Calculated effective hole mass and Young's modulus of crystals of space group C2 that contain nitrogen

The table below holds the effective hole mass and Young's modulus of 7 crystals of space group C2 that contain nitrogen, obtained from PBE calculations performed in the unnamed code.

```
crystal    hole mass (mₑ)  Young's modulus (GPa)
Ga3In2N5            0.172                  198.9
Y2Sc3AlN6           0.702                  264.2
YSc4GaN6            0.397                  293.1
YSc4InN6            0.455                  304.7
Sc4AlInN6           0.542                  315.4
YSc4AlN6            0.388                  328.3
Ta3NbN4             0.176                  593.8
```

Knowing the effective hole mass of a crystal in this table says little about its Young's modulus. Among these crystals, the effective hole mass of Y2Sc3AlN6 is largest, at 0.702 mₑ. That of Ga3In2N5 is smallest, at 0.172 mₑ. Averaged over the 3 crystals that contain aluminium, the effective hole mass is 0.544 mₑ. The remaining crystals average 0.300 mₑ. Along the series YSc4AlN6 0.388 mₑ, YSc4GaN6 0.397 mₑ, YSc4InN6 0.455 mₑ, where one element moves down its group, the effective hole mass rises at each step.